**Sulfur vacancies: maximum shift of a host atom and density of states near the Fermi level**

The table below covers 14 sulfur vacancies. For each one it gives the maximum shift of a host atom and density of states near the Fermi level as I computed them with PBE+D3(BJ) in VASP.

| crystal | crystal structure | defect | max. shift of a host atom (Å) | DOS within 0.4 eV of the Fermi level (states/eV per atom) |
|---|---|---|---|---|
| NbVS4 | P-6m2 | S vacancy (next to 3 V), cell of 23 atoms | 0.609 | 0.60 |
| TaMoTeS3 | P3m1 | S vacancy (site 1 of 3), cell of 23 atoms | 0.056 | 0.59 |
| Nb2SeS3 | P3m1 | S vacancy (site 3 of 3), cell of 23 atoms | 0.326 | 0.58 |
| NbS2 | CdI2 type | S vacancy, +1% biaxial strain in the (0001) plane, cell of 26 atoms | 0.393 | 0.43 |
| NbSnSeS3 | P3m1 | S vacancy (site 1 of 3), cell of 23 atoms | 0.688 | 0.35 |
| TiMoTeS3 | P3m1 | S vacancy (site 1 of 3), cell of 23 atoms | 0.762 | 0.31 |
| CuC2S2N2 | P-1 | S vacancy, cell of 27 atoms | 0.592 | 0.30 |
| NbMoSe2S2 | P-6m2 | S vacancy, cell of 23 atoms | 0.345 | 0.30 |
| TaMo3Te3S5 | Pm | S vacancy (site 4 of 5), cell of 23 atoms | 0.244 | 0.29 |
| TiTaSnS6 | P3m1 | S vacancy (site 3 of 6), cell of 35 atoms | 0.367 | 0.28 |
| TaNbPdS6 | Cm | S vacancy (site 2 of 6), cell of 26 atoms | 0.197 | 0.27 |
| Ta2WMoS8 | Pmm2 | S vacancy (site 2 of 4), cell of 23 atoms | 0.301 | 0.25 |
| Sn2TeSe2S | P3m1 | S vacancy, cell of 23 atoms | 1.502 | 0.24 |
| NbMo3S8 | Pmm2 | S vacancy (site 3 of 4), cell of 23 atoms | 0.069 | 0.21 |

I get the highest density of states near the Fermi level for the S vacancy in NbVS4, 0.60 states/eV per atom, and the lowest density of states near the Fermi level for the S vacancy in NbMo3S8, 0.21 states/eV per atom. The density of states near the Fermi level tells you little about the maximum shift of a host atom in this table. I don't see a consistent pattern.